# A table of band gaps for crystals of space group R3m that contain sulfur

Using r2SCAN in GPAW 26.7.0, we calculated the band gaps of 12 crystals of space group R3m that contain sulfur, and the results are listed below. Structure relaxation was done separately, with PBEsol, ahead of the calculations reported here. The mean atomic mass is not a calculated result. It follows directly from the formula.

| crystal | band gap (eV) | mean atomic mass (u) |
|---|---|---|
| AlAgS2 | 2.2 | 50 |
| CdZnS2 | 1.9 | 60 |
| VCu3SeS3 | 1.1 | 52 |
| Zn3CdSeS3 | 2.1 | 60 |
| ZnCdSeS | 1.1 | 72 |
| Hg2TeS | 0.0 | 140 |
| ZnInPS | 1.2 | 61 |
| ZnAlPS | 2.5 | 39 |
| TaCu3Se3S | 1.8 | 80 |
| ZnGaPS | 2.3 | 50 |
| NbCu3SeS3 | 1.7 | 57 |
| CdHgTeS | 0.0 | 118 |

The series ZnAlPS 2.5 eV, ZnGaPS 2.3 eV, ZnInPS 1.2 eV swaps a single element for the next one down the same group, and the band gap goes down each time. In most cases, the crystals with a higher mean atomic mass show a smaller band gap. Exceptions exist. Take TaCu3Se3S: its mean atomic mass, 80 u, is higher than that of VCu3SeS3, 52 u. Yet its band gap, 1.8 eV, is larger than that of VCu3SeS3, 1.1 eV.